Calculations with PET-OMat-S in UPET were carried out for 15 crystals of space group Pmmn, and the resulting Poisson's ratio, volume per atom and longitudinal speed of sound are tabulated below.

| crystal | Poisson's ratio | volume per atom (Å³) | longitudinal speed of sound (km/s) |
|---|---|---|---|
| InAs | 0.242 | 23.43 | 4.013 |
| ZrHfN2 | 0.249 | 11.94 | 6.431 |
| HfNbN2 | 0.269 | 11.28 | 6.702 |
| NiIr | 0.291 | 12.79 | 5.152 |
| VNi4Mo | 0.306 | 11.84 | 6.150 |
| VNi3 | 0.309 | 11.16 | 6.180 |
| CoCu | 0.320 | 11.33 | 5.345 |
| NbVNi4 | 0.333 | 12.29 | 5.873 |
| MnFeCoNi | 0.346 | 11.47 | 5.198 |
| HfVNi4 | 0.346 | 12.86 | 5.026 |
| NiPdSi2 | 0.352 | 13.07 | 5.704 |
| Ni3Pd | 0.357 | 12.02 | 5.203 |
| NiPd | 0.360 | 13.20 | 4.925 |
| Cu3Pb | 0.384 | 16.13 | 3.030 |
| CuAg | 0.393 | 14.97 | 3.866 |

A tendency is seen for the volume per atom to be smaller in crystals whose longitudinal speed of sound is higher. This does not hold for NbVNi4 and MnFeCoNi. The longitudinal speed of sound of NbVNi4 is higher, 5.873 km/s against 5.198 km/s, while its volume per atom is larger, 12.29 Å³ against 11.47 Å³. Among the crystals listed, the volume per atom is largest for InAs at 23.43 Å³ and smallest for VNi3 at 11.16 Å³.